For 17 crystals that contain nitrogen, the table gives the mean nearest-neighbour distance and band gap. These are calculated values, obtained with r2SCAN+D3(BJ) in the unnamed plane-wave code. Only the mean atomic mass is not a calculated result. It is obtained from the chemical formula.

```json
[
  {"crystal": "H4SeCN2 (P-42_1m)", "mean nearest-neighbour distance (Å)": 1.1607, "band gap (eV)": 3.7, "mean atomic mass (u)": 15.4},
  {"crystal": "H5C5SN3 (P-1)", "mean nearest-neighbour distance (Å)": 1.1820, "band gap (eV)": 2.1, "mean atomic mass (u)": 9.9},
  {"crystal": "PbH22C16Br6N2F2 (P-1)", "mean nearest-neighbour distance (Å)": 1.3322, "band gap (eV)": 1.3, "mean atomic mass (u)": 19.7},
  {"crystal": "H2C9S2N2Cl2 (P-1)", "mean nearest-neighbour distance (Å)": 1.3704, "band gap (eV)": 1.3, "mean atomic mass (u)": 16.1},
  {"crystal": "AgCNO (Cm)", "mean nearest-neighbour distance (Å)": 1.4421, "band gap (eV)": 2.6, "mean atomic mass (u)": 37.5},
  {"crystal": "AlB5PN5 (P3m1)", "mean nearest-neighbour distance (Å)": 1.6218, "band gap (eV)": 0.0, "mean atomic mass (u)": 15.2},
  {"crystal": "SiN (Pnnm)", "mean nearest-neighbour distance (Å)": 1.7351, "band gap (eV)": 2.1, "mean atomic mass (u)": 21.0},
  {"crystal": "Ga3AlN4 (Pm)", "mean nearest-neighbour distance (Å)": 1.9108, "band gap (eV)": 3.0, "mean atomic mass (u)": 36.5},
  {"crystal": "ScAlGa4N6 (Cm)", "mean nearest-neighbour distance (Å)": 1.9316, "band gap (eV)": 2.9, "mean atomic mass (u)": 36.2},
  {"crystal": "Al2GaInN4 (P-42m)", "mean nearest-neighbour distance (Å)": 1.9377, "band gap (eV)": 2.4, "mean atomic mass (u)": 36.8},
  {"crystal": "GaInN2 (Pmc2_1)", "mean nearest-neighbour distance (Å)": 1.9942, "band gap (eV)": 0.9, "mean atomic mass (u)": 53.1},
  {"crystal": "MoN (I4/mmm)", "mean nearest-neighbour distance (Å)": 2.0739, "band gap (eV)": 0.0, "mean atomic mass (u)": 55.0},
  {"crystal": "HfV3N4 (I4/mmm)", "mean nearest-neighbour distance (Å)": 2.0756, "band gap (eV)": 0.0, "mean atomic mass (u)": 48.4},
  {"crystal": "Hf2TiTaN2 (Amm2)", "mean nearest-neighbour distance (Å)": 2.1237, "band gap (eV)": 0.0, "mean atomic mass (u)": 102.3},
  {"crystal": "ScN (rock salt)", "mean nearest-neighbour distance (Å)": 2.2402, "band gap (eV)": 0.3, "mean atomic mass (u)": 29.5},
  {"crystal": "In5AsP3N (Imm2)", "mean nearest-neighbour distance (Å)": 2.4561, "band gap (eV)": 0.3, "mean atomic mass (u)": 75.6},
  {"crystal": "La4S3N2 (Pnnm)", "mean nearest-neighbour distance (Å)": 2.5544, "band gap (eV)": 1.4, "mean atomic mass (u)": 75.5}
]
```

The mean nearest-neighbour distance spans from 1.1607 Å for H4SeCN2 to 2.5544 Å for La4S3N2. Crystals with a larger mean nearest-neighbour distance mostly have a higher mean atomic mass as well, though the trend is not strict. The trend does not hold for ScN and AgCNO. With 2.2402 Å against 1.4421 Å, ScN has the larger mean nearest-neighbour distance, and still its mean atomic mass, at 29.5 u, is lower than that of AgCNO, at 37.5 u.

Whether all of these crystals can actually be made is not something these calculations tell us. Some exist only on paper.